**Calculated change in volume per atom, substitution energy and distance to the site's neighbours of point defects in crystals that contain oxygen**

Here you find 11 point defects in crystals that contain oxygen with their change in volume per atom, substitution energy and distance to the site's neighbours, each calculated with MACE-MPA-0 in MACE.

| crystal | crystal structure | defect | change in volume (%) | substitution energy (eV) | mean distance to neighbours (Å) |
|---|---|---|---|---|---|
| La3GaO | Pm-3m | B-doped, cell of 40 atoms | 1.69 | 6.977 | 2.54 |
| AlGa3O6 | R3 | Pb-doped, cell of 40 atoms | 4.58 | 6.977 | 2.19 |
| Ta2O5 | Pbam | As-doped, cell of 28 atoms | 3.46 | 5.484 | 2.54 |
| LiTi2O4 | Imm2 | H-doped, cell of 35 atoms | -0.03 | 4.829 | 2.08 |
| TiSiO4 | Cmmm | Cl-doped, cell of 24 atoms | 4.06 | 4.252 | 2.22 |
| Ba3ZrSn2O9 | P4/mmm | H-doped, cell of 30 atoms | 1.17 | 3.414 | 2.14 |
| TiRu3O8 | Cmmm | N-doped, cell of 24 atoms | -0.15 | 2.341 | 1.90 |
| GeSn3O8 | Immm | Ga-doped, cell of 24 atoms | -2.52 | 0.784 | 2.02 |
| BaLaGaO4 | P2_12_12_1 | Ge-doped, cell of 28 atoms | 0.04 | 0.538 | 1.79 |
| RbTlO | P4/nmm | Cl-doped, cell of 24 atoms | 4.96 | -0.234 | 2.89 |
| MgZn5O6 | Cm | Li-doped, cell of 36 atoms | -0.75 | -0.505 | 2.02 |

Sort the table by change in volume per atom, and the distance to the site's neighbours mostly increases along with it. Pb-doped AlGa3O6 does not fit this tendency: its change in volume per atom is larger than that of B-doped La3GaO (4.58 % against 1.69 %), yet its distance to the site's neighbours is smaller, 2.19 Å against 2.54 Å. The change in volume per atom ranges from -2.52 % for Ga-doped GeSn3O8 up to 4.96 % for Cl-doped RbTlO. Each defect carries no charge. Atoms that enter or leave the crystal come from or go to the pure elements.